# Films with (110) faces: calculated band gap, ionisation energy and electron affinity

Calculations with LDA in GPAW provide the band gap, ionisation energy and electron affinity of the 9 films with (110) faces compiled below. Before these calculations, all structures were relaxed with PBEsol.

| crystal | crystal structure | film | band gap (eV) | ionisation energy (eV) | electron affinity (eV) |
|---|---|---|---|---|---|
| AlCuSe2(110) | I-42d | 5.9 Å | 0.635 | 5.7 | 5.072 |
| InAlN2(110) | I-42d | 8.3 Å | 0.906 | 5.6 | 4.662 |
| GaN(110) | zinc blende | 9.5 Å | 1.676 | 6.2 | 4.486 |
| InP(110) | zinc blende | 4.2 Å | 1.716 | 5.5 | 3.773 |
| Si(110) | Ia-3 | 4.7 Å, H-capped | 1.963 | 5.1 | 3.179 |
| SiGe(110) | zinc blende | 3.9 Å, H-capped | 2.183 | 5.0 | 2.821 |
| ZnS(110) | zinc blende | 7.6 Å | 2.406 | 6.3 | 3.900 |
| CsTlICl(110) | P4mm | 13.7 Å | 2.760 | 5.1 | 2.342 |
| MgWO4(110) | I4_1/amd | 7.1 Å | 3.630 | 7.5 | 3.843 |

Across the table, ionisation energy and electron affinity tend to increase together: crystals with a higher ionisation energy mostly have a larger electron affinity. MgWO4(110) and AlCuSe2(110) run counter to this trend. The ionisation energy is 7.5 eV for MgWO4(110) and 5.7 eV for AlCuSe2(110), whereas the electron affinity is 3.843 eV and 5.072 eV, so that the electron affinity of MgWO4(110) is smaller despite its higher ionisation energy.

ZnS(110) and InAlN2(110) do not follow the tendency either. The ionisation energy of ZnS(110) (6.3 eV) is higher than that of InAlN2(110) (5.6 eV), and the electron affinity of ZnS(110) (3.900 eV) is nevertheless smaller than that of InAlN2(110) (4.662 eV). The lowest ionisation energy in the table is that of SiGe(110) (5.0 eV), and the highest ionisation energy is that of MgWO4(110) (7.5 eV).